Crystals of space group P2_13 that contain arsenic: volume per atom and formation energy

Below are volume per atom and formation energy for 6 crystals of space group P2_13 that contain arsenic, as obtained from calculations with PET-OMAD-S in UPET 0.3.1. The mean atomic mass follows directly from the composition and is not a calculation result.

```
crystal   volume per atom (Å³)  mean atomic mass (u)  formation energy (eV/atom)
BaPtAs                   25.23                135.78                     -0.9646
PtAsN                    13.21                 94.67                      0.0047
In2AsP                   24.36                 83.88                     -0.0939
Ga2AsP                   19.60                 61.34                     -0.2177
Na3AsSe3                 24.56                 54.40                     -0.7755
Al2AsP                   19.76                 39.96                     -0.3659
```

The formation energy ranges from -0.9646 eV/atom for BaPtAs to 0.0047 eV/atom for PtAsN. Where the formation energy is higher, the volume per atom is usually smaller. The tendency does not hold for In2AsP compared with Ga2AsP. With formation energy values of -0.0939 eV/atom and -0.2177 eV/atom, their volumes per atom are 24.36 Å³ and 19.60 Å³, so the volume per atom of In2AsP is larger.